Using GPAW at the PBE level, we calculated the band gaps of 7 crystals that contain aluminium. The results are tabulated below. The crystal structures were relaxed beforehand with LDA. The mean atomic mass is derived from the formula alone and is included for reference.

```
crystal   structure  mean atomic mass (u)  band gap (eV)
V2AlO4       spinel                 27.55           0.00
Al5W         P6_322                 53.12           0.00
Al8CoNi3     P4/mmm                 37.57           0.00
AlInO3         C2/m                 37.96           2.35
GaAlN2         P3m1                 31.18           3.08
TaAlO4        P-4m2                 45.32           3.13
YAlO3           R-3                 32.78           4.89
```

No clear trend links the band gap to the mean atomic mass across this set. Although the band gap of GaAlN2 (3.08 eV) is close to that of TaAlO4 (3.13 eV), their mean atomic mass differs markedly: 31.18 u against 45.32 u.